**Computed maximum atomic spin moment and outward shift of the neighbours, point defects in crystals that contain magnesium**

This page collects maximum atomic spin moment and outward shift of the neighbours for 9 point defects in crystals that contain magnesium. All values come from r2SCAN calculations in VASP.

| crystal | crystal structure | defect | max. spin moment of an atom (μB) | mean outward shift of neighbours (Å) |
|---|---|---|---|---|
| Mg4CdS5 | R3m | Mg vacancy (site 2 of 4), cell of 29 atoms | 0.29 | 0.093 |
| Mg3ZnO4 | Pm-3m | Zn vacancy, cell of 31 atoms | 0.14 | 0.135 |
| Mg3Zn5S8 | Pm | Zn vacancy (site 5 of 5), cell of 31 atoms | 0.34 | 0.097 |
| MgZn2O3 | P-3m1 | Mg vacancy, cell of 23 atoms | 0.17 | 0.149 |
| MgCr2O4 | spinel | Cr-on-Mg antisite, cell of 28 atoms | 3.60 | 0.025 |
| MgCN2 | R-3m | Mg vacancy, cell of 31 atoms | 0.15 | 0.158 |
| Mg4ZnCdO6 | P2/m | Mg vacancy (site 2 of 2), cell of 23 atoms | 0.40 | 0.169 |
| MgCO3 | R-3c | Mg vacancy, cell of 39 atoms | 0.16 | 0.124 |
| Mg5ZnO6 | P31m | Mg vacancy (site 1 of 2), cell of 35 atoms | 0.41 | 0.218 |

At the top of the range for maximum atomic spin moment stands the Cr-on-Mg antisite in MgCr2O4 with 3.60 μB. At the bottom stands the Zn vacancy in Mg3ZnO4 with 0.14 μB. We find no clear link between outward shift of the neighbours and maximum atomic spin moment in these data.